In this exercise we look at 7 point defects in crystals that contain oxygen. Their distance to the site's neighbours and substitution energy were calculated with HSE06, using the unnamed plane-wave code, and are listed in the table.

| crystal | crystal structure | defect | mean distance to neighbours (Å) | substitution energy (eV) |
|---|---|---|---|---|
| IrO2 | P4_2/mnm | Ru-doped, cell of 24 atoms | 1.9571 | -0.8 |
| Ta2O5 | C2/c | Sb-doped, cell of 28 atoms | 1.9815 | 5.7 |
| Sr2Cu3O5 | Cmmm | S-doped, cell of 40 atoms | 2.1058 | 1.9 |
| In2Si2O7 | C2/m | Sb-doped, cell of 55 atoms | 2.2761 | 2.0 |
| Li2O | Pnma | Rb-doped, cell of 48 atoms | 2.4834 | 4.2 |
| LiLa2FeO6 | R-3 | Ru-doped, cell of 40 atoms | 1.9231 | 0.1 |
| SrCuO2 | P4/mmm | Te-doped, cell of 32 atoms | 1.9673 | -0.4 |

In most cases, a crystal with a higher substitution energy also has a larger distance to the site's neighbours. The tendency does not hold for Sb-doped Ta2O5 and Sb-doped In2Si2O7: Sb-doped Ta2O5 has the higher substitution energy, 5.7 eV against 2.0 eV, but a smaller distance to the site's neighbours, 1.9815 Å against 2.2761 Å. Looking at the substitution energy column, the highest value belongs to Sb-doped Ta2O5 (5.7 eV) and the lowest to Ru-doped IrO2 (-0.8 eV).

Each defect is neutral, and its energy is counted for atoms exchanged with the pure elements.